Sheets that contain vanadium: maximum atomic spin moment and density of states near the Fermi level

Calculations with LDA in VASP gave the maximum atomic spin moment and density of states near the Fermi level of 9 sheets that contain vanadium shown in the table. Crystal structures were relaxed with PBE+D3(BJ) before these calculations.

```
crystal	form	max. spin moment of an atom (μB)	DOS within 0.2 eV of the Fermi level (states/eV per atom)
VSe2	2 layers	0.00	0.77
TiVS4	2 layers	0.00	0.60
VAlTe2Se2	single layer	0.63	0.50
ZrVAs2Cl2	2 layers	0.71	0.67
VTe2	turned 180°, Te over Te	0.13	0.89
VSeS	4 layers	0.60	0.78
VPBr	2 layers	0.91	0.82
VS2	4 layers	0.36	0.90
HfVS4	2 layers	0.74	0.59
```

Across the listed crystals, maximum atomic spin moment and density of states near the Fermi level vary without a clear connection.